For this exercise I calculated the gap between filled and empty levels and maximum atomic spin moment of 8 point defects in crystals that contain lithium with PBE+D3, running CP2K 2026.2, and collected the results in the table below. Before these calculations, I relaxed the crystal structures with a different method, PBE.

```
crystal	crystal structure	defect	gap between filled and empty levels (eV)	max. spin moment of an atom (μB)
LiAlS2	P3m1	Al-on-S antisite (next to 3 Al and 1 Li), cell of 36 atoms	0.00	0.364
Li2AlGaTe4	I-4	25% Br	0.02	0.471
Li4AgF5	R-3m	Pb-doped, cell of 40 atoms	0.00	0.297
LiGaS2	R3m	Li vacancy, cell of 27 atoms	0.00	0.268
SrLiN	P4_2/mmc	N interstitial, cell of 25 atoms	0.00	0.399
Li4SeS	R-3m	14.3% As	0.36	0.746
LiAlO2	P4_12_12	6.25% N	1.18	0.916
NaLi7O4	P-43m	Cd-doped, cell of 48 atoms	0.10	0.504
```

As a rule, where the maximum atomic spin moment is larger, the gap between filled and empty levels is larger too. Of all entries, LiAlO2 with 6.25% N has the largest maximum atomic spin moment, at 0.916 μB, and the Li vacancy in LiGaS2 the smallest, at 0.268 μB.